Substitution energy and distance to the site's neighbours across phosphorus-doped crystals

What follows is a table of 15 phosphorus-doped crystals. The substitution energy and distance to the site's neighbours in it were calculated at the MACE-MPA-0+D3(BJ) level with MACE.

| crystal | crystal structure | defect | substitution energy (eV) | mean distance to neighbours (Å) |
|---|---|---|---|---|
| Sr3Al2O6 | I4/mmm | P-doped, cell of 44 atoms | 7.70 | 2.2306 |
| HfTiO4 | P2_1/m | P-doped, cell of 48 atoms | 6.80 | 1.6920 |
| Na3SbO3 | I-43m | P-doped, cell of 28 atoms | 5.40 | 2.3377 |
| Li8S3O | Pm-3m | P-doped, cell of 48 atoms | 3.82 | 2.4469 |
| Mg3SeS2 | P-3m1 | P-doped, cell of 24 atoms | 1.99 | 2.5747 |
| HgO | Pnma | P-doped, cell of 32 atoms | 1.91 | 2.3478 |
| SnS2 | P6_3mc | P-doped, cell of 24 atoms | 1.90 | 2.5436 |
| ZrHfSe4 | P-3m1 | P-doped, cell of 36 atoms | 1.87 | 2.5573 |
| In2CdSe4 | P-42m | P-doped, cell of 28 atoms | 1.74 | 2.5016 |
| Bi2Te2S | R-3m | P-doped, cell of 35 atoms | 1.14 | 2.7234 |
| As2Te3 | C2/m | P-doped, cell of 30 atoms | 0.81 | 2.8076 |
| Sb2TeSe | P3m1 | P-doped, cell of 36 atoms | 0.69 | 2.6323 |
| LiC | Immm | P-doped, cell of 32 atoms | 0.68 | 1.5846 |
| Ga4Te3Se | P-3m1 | P-doped, cell of 48 atoms | 0.47 | 2.3309 |
| W2TeSe3 | P3m1 | P-doped, cell of 24 atoms | −0.31 | 2.4162 |

If you sort by substitution energy, P-doped Sr3Al2O6 comes out on top with 7.70 eV and P-doped W2TeSe3 at the bottom with −0.31 eV. In this table I can't see any clear relation between substitution energy and distance to the site's neighbours. P-doped Sb2TeSe and P-doped LiC have nearly the same substitution energy (0.69 eV and 0.68 eV), but their distance to the site's neighbours differs clearly: 2.6323 Å against 1.5846 Å.

The defect energies are for neutral defects, with atoms taken from or given to the pure elements.